The table lists the band gap and Young's modulus of 13 crystals of four elements, calculated with PBEsol in VASP.

```
crystal,band gap (eV),Young's modulus (GPa)
RbKGeF6 (P3m1),6.02,31.8
ScAl6GaN8 (F-43m),3.29,245.1
ZnBe2CdTe4 (Cm),1.75,67.7
YScInN3 (P2/m),1.03,271.9
BeCd2SeS2 (P3m1),0.88,48.0
ZrTiNi2Ge2 (P-4m2),0.65,220.3
LiIn2CuTe4 (I-4),0.64,39.1
Li2Ga2SiGe (P-4m2),0.00,106.6
In2NiCu2Au (P3m1),0.00,110.6
MnFeNiPt (P4mm),0.00,238.1
Y6AlGaC2 (Fm-3m),0.00,157.2
AlIn5As5P (Pmm2),0.00,74.1
GaIn3Sb2P2 (R3m),0.00,69.3
```

There is no evident relation between Young's modulus and band gap in these data. YScInN3 has the highest Young's modulus in the table (271.9 GPa), and RbKGeF6 has the lowest (31.8 GPa).